Calculated mean nearest-neighbour distance and density of states near the Fermi level of crystals of space group I4mm

The table lists the mean nearest-neighbour distance and density of states near the Fermi level of 18 crystals of space group I4mm, all calculated with PBE in CP2K 2026.2.

| crystal | mean nearest-neighbour distance (Å) | DOS within 0.2 eV of the Fermi level (states/eV per atom) |
|---|---|---|
| NbWO5 | 1.874 | 0.28 |
| TiTaVC3 | 2.108 | 0.45 |
| Hf2Nb2MoN5 | 2.196 | 0.40 |
| TaVS5 | 2.240 | 0.58 |
| GaBiTeO2 | 2.391 | 0.22 |
| NiPdRuSi6 | 2.408 | 0.30 |
| ZrWSe5 | 2.425 | 0.57 |
| Ni3IrSi2Ge2 | 2.437 | 0.24 |
| TaSbSe5 | 2.512 | 0.45 |
| CaIrSi3 | 2.525 | 0.38 |
| Al3NiCu | 2.552 | 0.42 |
| In2Ni3Pd | 2.575 | 0.56 |
| LaRhGe3 | 2.615 | 0.33 |
| Nb2VSi5Ge | 2.643 | 0.35 |
| ZnPb2TeS2 | 2.742 | 0.19 |
| LaInRh2Sn | 2.809 | 0.59 |
| ZrTaCu | 2.813 | 0.94 |
| LaRhPb3 | 2.844 | 0.37 |

The highest density of states near the Fermi level in the table, 0.94 states/eV per atom, was found for ZrTaCu. The lowest, 0.19 states/eV per atom, was found for ZnPb2TeS2. Sorting the crystals by mean nearest-neighbour distance did not bring the densities of states near the Fermi level into any clear order. For LaInRh2Sn the mean nearest-neighbour distance was 2.809 Å and the density of states near the Fermi level 0.59 states/eV per atom. For ZrTaCu the mean nearest-neighbour distance was almost the same, 2.813 Å, while the density of states near the Fermi level was clearly different, 0.94 states/eV per atom. Splitting the table into the 4 crystals that contain tantalum and the rest gave mean densities of states near the Fermi level of 0.60 states/eV per atom and 0.37 states/eV per atom.